For 8 films with (0001) faces, the table gives the ionisation energy, band gap and electron affinity as calculated with PBEsol in VASP 6.6.1. We relax the crystal structures with PBE before these calculations.

```
crystal        crystal structure                    film  ionisation energy (eV)  band gap (eV)  electron affinity (eV)
SiO2(0001)                P3_121                   9.2 Å                   8.397          3.580                    4.82
Ge5S4O6(0001)                  –  10 Å, S at the surface                   5.459          1.106                    4.35
K3P(0001)               P6_3/mmc                  10.1 Å                   2.108          0.262                    1.85
Li3Bi(0001)             P6_3/mmc                   8.5 Å                   3.111          0.933                    2.18
LaCl3(0001)               P6_3/m                   8.8 Å                   7.201          3.705                    3.50
Rh2S3(0001)                 R-3c                   7.9 Å                   5.168          0.188                    4.98
SnO2(0001)                P3_221                   6.4 Å                   8.048          1.401                    6.65
Rh2O3(0001)                 R-3c                  14.0 Å                   5.001          0.407                    4.59
```

In most cases, a higher ionisation energy goes together with a larger electron affinity. The tendency does not hold for LaCl3(0001) and Rh2S3(0001). With 7.201 eV against 5.168 eV, LaCl3(0001) has the higher ionisation energy, yet its electron affinity (3.50 eV) is smaller than that of Rh2S3(0001) (4.98 eV). A mean electron affinity of 5.10 eV holds for the 4 crystals that contain oxygen, against 3.13 eV for the remaining ones. Of all crystals in the table, SnO2(0001) has the largest electron affinity (6.65 eV) and K3P(0001) the smallest (1.85 eV).